### Calculated band gaps for crystals of space group P-6m2

Using GPAW 26.7.0, the band gaps of the 8 crystals of space group P-6m2 collected in this table were computed with HSE06@PBE. Before these calculations, the structures had been relaxed with r2SCAN. Unlike the other columns, the mean atomic mass comes from the formula alone, not from the calculations.

```
crystal,mean atomic mass (u),band gap (eV)
KBaGeO3F,45.15,4.6
Sr2IBr3,90.31,4.0
NaCdCO3F,30.63,4.0
KCdCO3F,32.93,3.8
RbCdCO3F,39.55,3.5
CsCdCO3F,46.33,3.2
Al2CO,20.49,3.0
MgPbSeS,85.63,1.2
```

Across the table, the band gap ranges from 1.2 eV for MgPbSeS to 4.6 eV for KBaGeO3F. For these entries, knowing the mean atomic mass does not allow the band gap to be judged in any clear way.